### Formation energy and elastic constant C44 of crystals with the spinel structure

The following table contains calculated formation energy and elastic constant C44 for 18 crystals with the spinel structure. All calculations used PBEsol and were run in VASP.

| crystal | formation energy (eV/atom) | C44 (GPa) |
|---|---|---|
| CdAl2O4 | -2.541 | 100.2 |
| ZnGa2O4 | -1.888 | 110.9 |
| MgSc2S4 | -1.820 | 35.2 |
| Y2ZnS4 | -1.701 | 34.0 |
| SiSn2O4 | -1.697 | 20.2 |
| La2CdS4 | -1.633 | 20.1 |
| Sc2ZnS4 | -1.628 | 40.8 |
| Zn2SnO4 | -1.498 | 73.8 |
| Hf2SiN4 | -1.416 | 148.7 |
| Zr2SiN4 | -1.291 | 126.9 |
| MgAl2S4 | -1.232 | 54.9 |
| ZnAl2S4 | -1.072 | 66.8 |
| Al2CdS4 | -1.004 | 54.1 |
| Mg2SiSe4 | -0.785 | 35.4 |
| Al2CuSe4 | -0.634 | 28.3 |
| In2CdS4 | -0.630 | 35.9 |
| Ga2CdS4 | -0.613 | 48.5 |
| SiSn2N4 | -0.181 | 168.5 |

- The data do not reveal any clear connection between the elastic constant C44 and the formation energy.
- Averaged over the 3 crystals that contain nitrogen, the elastic constant C44 is 148.0 GPa. For the other crystals the average is 50.6 GPa.
- The elastic constant C44 falls steadily on going down the group in the series Al2CdS4 54.1 GPa, Ga2CdS4 48.5 GPa, In2CdS4 35.9 GPa.